### Calculated formation energy, volume per atom and density, crystals that contain antimony

Below are formation energy, volume per atom and density for 15 crystals that contain antimony. All numbers come from our own LDA calculations in CP2K 2026.2.

```
crystal             formation energy (eV/atom)  volume per atom (Å³)  density (g/cm³)
B4SbAs3 (P-43m)                           0.11                14.254             5.68
MoSbBr (P-6m2)                            0.02                21.415             7.69
GeSb2Te3Se (Cm)                          -0.11                28.422             6.49
GaInSb2 (P-4m2)                          -0.11                30.716             5.79
AlGaIn2Sb4 (Pm)                          -0.12                30.788             5.48
Ga2In2Sb3P (P-42m)                       -0.12                28.406             5.59
Sb6Te5Se (P3m1)                          -0.12                30.189             6.64
AlIn3Sb3P (R3m)                          -0.14                29.886             5.33
In5Sb2As3 (C2)                           -0.16                29.953             5.78
Bi2Sb6Te6SeS5 (Pm)                       -0.21                27.596             6.48
AlGaSbAs (Pmm2)                          -0.26                25.107             4.85
Al3GaSb2As2 (P3m1)                       -0.27                25.210             4.48
Al2SbP (P-4m2)                           -0.35                23.897             3.59
ScGeSbS4 (I-4m2)                         -0.87                20.817             4.19
Mg4SbNCl2 (I-4m2)                        -0.93                19.169             3.29
```

Among these crystals, B4SbAs3 shows the highest formation energy (0.11 eV/atom), while Mg4SbNCl2 shows the lowest (-0.93 eV/atom). The table shows the formation energy mostly following the density: higher density, higher formation energy. Compare Sb6Te5Se with B4SbAs3: the density of Sb6Te5Se is higher (6.64 g/cm³ against 5.68 g/cm³), and still its formation energy is lower, at -0.12 eV/atom against 0.11 eV/atom.

With LDA, volumes are usually a little smaller than measured, so densities are a little too high.